Table of films that contain scandium with their surface energy and mean nearest-neighbour distance

I calculated the surface energy and mean nearest-neighbour distance for 14 films that contain scandium with PET-MAD-S 1.6+D3(BJ), using UPET, and put the results in the table below.

```
crystal           crystal structure    film  surface energy (J/m²)  mean nearest-neighbour distance (Å)
Sc2SeC(11-20)                  P3m1   3.8 Å                   0.40                                2.358
ScInPN(11-20)                   R3m   3.8 Å                   0.71                                2.129
YScInN3(110)                   I4mm   7.1 Å                   1.32                                2.248
Sc4AlInN6(010)                 Cmmm  13.4 Å                   1.49                                2.131
Sc2InN3(010)                   Immm   6.8 Å                   1.52                                2.231
Sc3Al2N5(110)                I4/mmm   8.7 Å                   1.55                                2.058
YSc4N5(100)                    I4/m   7.2 Å                   2.08                                2.100
ScInN2(100)                    C2/m  14.5 Å                   2.64                                2.203
Y2ScAlN4(010)                  C2/m   4.9 Å                   2.73                                2.088
YSc2InN4(010)                  C2/m   8.2 Å                   2.78                                2.165
ScAl2InN4(11-20)               R-3m   4.6 Å                   3.08                                2.028
YSc2Al2N5(100)                 C2/m   4.6 Å                   3.47                                1.894
Y2Sc2InN5(100)                 C2/m   4.8 Å                   3.49                                2.063
Sc4InN5(100)                   C2/m   4.6 Å                   3.92                                2.011
```

There is a general tendency for the mean nearest-neighbour distance to be smaller where the surface energy is higher, with some exceptions. One exception is YSc2InN4(010) compared with Sc3Al2N5(110): the surface energy of YSc2InN4(010) is higher (2.78 J/m² against 1.55 J/m²), but its mean nearest-neighbour distance is larger, at 2.165 Å against 2.058 Å. The mean nearest-neighbour distance ranges from 1.894 Å for YSc2Al2N5(100) up to 2.358 Å for Sc2SeC(11-20).